Calculated degree of spin polarisation near the Fermi level, density of states near the Fermi level and maximum atomic spin moment for crystals that contain aluminium

This table contains 8 crystals that contain aluminium with their degree of spin polarisation near the Fermi level, density of states near the Fermi level and maximum atomic spin moment, calculated with PW91 in FLEUR. Crystal structures were relaxed with PBEsol before these calculations.

| crystal | degree of spin polarisation (%) | DOS within 0.2 eV of the Fermi level (states/eV per atom) | max. spin moment of an atom (μB) |
|---|---|---|---|
| GdAl3Ni (I4mm) | 12 | 0.50 | 6.99 |
| Nd2AlGaO6 (R-3) | 100 | 3.07 | 3.00 |
| AlCo3Cu4 (P3m1) | 44 | 0.59 | 1.66 |
| AlCoNiRh (I-4m2) | 45 | 1.01 | 1.25 |
| Al2Co3Au3 (Fmmm) | 71 | 0.82 | 1.20 |
| AlCoNiCu (I-4m2) | 63 | 1.19 | 0.71 |
| Al4CoCu2Ir (P4mm) | 1 | 0.29 | 0.60 |
| La2AlRuO6 (Fm-3m) | 54 | 0.37 | 0.58 |

Among the crystals listed, density of states near the Fermi level is highest for Nd2AlGaO6 and lowest for Al4CoCu2Ir, with 3.07 states/eV per atom and 0.29 states/eV per atom respectively. Degree of spin polarisation near the Fermi level and density of states near the Fermi level tend to rise together across the table. The tendency does not hold for La2AlRuO6 compared with AlCo3Cu4. Although La2AlRuO6 has the higher degree of spin polarisation near the Fermi level (54 %, against 44 % for AlCo3Cu4), its density of states near the Fermi level of 0.37 states/eV per atom is lower than the 0.59 states/eV per atom of AlCo3Cu4.